# Volume per atom and minimum optical phonon frequency in crystals of two elements

Listed here are 9 crystals of two elements with their volume per atom and minimum optical phonon frequency, as calculated with PBEsol in the unnamed code.

| crystal | structure | volume per atom (Å³) | min. optical phonon at Γ (cm⁻¹) |
|---|---|---|---|
| Th3Cd5 | Cmcm | 25.92 | 16.17 |
| Ga2Se3 | Imm2 | 24.42 | 45.06 |
| Si5Sn | P-3m1 | 22.11 | 41.24 |
| SiGe | P6_3mc | 21.23 | 49.79 |
| YbSi | Cmcm | 21.02 | 92.88 |
| ThRh2 | P6_3/mmc | 18.40 | 63.36 |
| Nb3W | Fm-3m | 16.93 | 165.23 |
| Al7Ni | I4/mmm | 14.96 | 79.02 |
| MoO2 | P4_2/mnm | 11.23 | 145.81 |

A higher minimum optical phonon frequency mostly goes with a smaller volume per atom in this table. Ga2Se3 has a higher minimum optical phonon frequency than Si5Sn (45.06 cm⁻¹ against 41.24 cm⁻¹), yet its volume per atom is larger: 24.42 Å³ against 22.11 Å³. I find the largest volume per atom for Th3Cd5 and the smallest for MoO2, at 25.92 Å³ and 11.23 Å³ respectively.